The following data cover 15 crystals that contain magnesium. For each, the table gives the shear modulus, bulk modulus and density, calculated with vdW-DF-cx in SIESTA.

| crystal | structure | shear modulus (GPa) | bulk modulus (GPa) | density (g/cm³) |
|---|---|---|---|---|
| MgSc6CdC2 | Fm-3m | 48.6 | 93.29 | 3.79 |
| LiMgPtSn | F-43m | 42.3 | 88.20 | 8.40 |
| LiMgPdSn | F-43m | 38.5 | 75.04 | 6.21 |
| MgCdSe2 | R-3m | 38.4 | 68.45 | 5.58 |
| Mg3Te2Se | Immm | 37.0 | 53.55 | 4.56 |
| MgTe | rock salt | 33.7 | 48.60 | 4.74 |
| MgCdGe2P4 | I-4 | 30.9 | 63.65 | 3.68 |
| LuMg | CsCl type | 23.9 | 46.85 | 6.62 |
| MgSe | zinc blende | 15.4 | 45.13 | 3.17 |
| MgSe | wurtzite | 14.2 | 45.48 | 3.17 |
| MgCl2 | CdI2 type | 13.2 | 19.78 | 2.33 |
| MgI2 | CdI2 type | 11.8 | 18.77 | 4.51 |
| Mg2PBr | R3m | 9.9 | 29.34 | 2.37 |
| Mg2PI | R3m | 8.5 | 26.93 | 2.81 |
| LiMgAl | half-Heusler | 5.8 | 30.09 | 1.49 |

Among these crystals the density is highest for LiMgPtSn and lowest for LiMgAl, with values of 8.40 g/cm³ and 1.49 g/cm³. The density and the shear modulus tend to go together here. Where the density is higher, the shear modulus is mostly higher as well. Compare LuMg with MgSc6CdC2: the density of LuMg is higher (6.62 g/cm³ against 3.79 g/cm³), while its shear modulus is lower (23.9 GPa against 48.6 GPa). This runs against the tendency. The same departure from the tendency also appears for MgI2 and MgSe (zinc blende): the density of MgI2 is higher (4.51 g/cm³ versus 3.17 g/cm³), but its shear modulus is lower, at 11.8 GPa compared with 15.4 GPa. Although the density of Mg3Te2Se (4.56 g/cm³) is close to that of MgI2 (4.51 g/cm³), their shear moduli are well apart, at 37.0 GPa and 11.8 GPa.